**Table of band gaps for crystals of four elements**

Calculations with WC in FLEUR MaX-R8.1 gave the band gaps of 12 crystals of four elements, which are listed in the table. All crystal structures came from an earlier relaxation with r2SCAN. No calculation was needed for the mean atomic mass, which followed from the formula.

| crystal | band gap (eV) | mean atomic mass (u) |
|---|---|---|
| HfSiSn2O8 (Immm) | 2.103 | 47.67 |
| GaAgSeS (I2_12_12_1) | 0.636 | 72.16 |
| InAg9AuBi (Amm2) | 0.000 | 124.30 |
| NbGaRhRu (P4mm) | 0.000 | 91.65 |
| HfTiPb2O6 (Imm2) | 2.343 | 73.68 |
| Hf2NbNiSi4 (Pm) | 0.000 | 77.61 |
| NiCu2Ag3Bi2 (R3m) | 0.000 | 115.92 |
| SrAgSCl (P4/nmm) | 1.116 | 65.75 |
| ZrHf2TiSi4 (Pm) | 0.000 | 76.05 |
| Li2YSbSe4 (P2/m) | 1.049 | 67.55 |
| Ba2ZrSnO6 (Fm-3m) | 4.046 | 58.06 |
| BaTi2SnO6 (Amm2) | 1.737 | 44.78 |

The 4 crystals that contain oxygen had a mean band gap of 2.557 eV, the others one of 0.350 eV. In most pairs of crystals, the one with the larger band gap had the lower mean atomic mass. HfTiPb2O6 and SrAgSCl did not fit this. The band gap of HfTiPb2O6 was larger (2.343 eV against 1.116 eV), but its mean atomic mass, 73.68 u, was higher than the 65.75 u of SrAgSCl.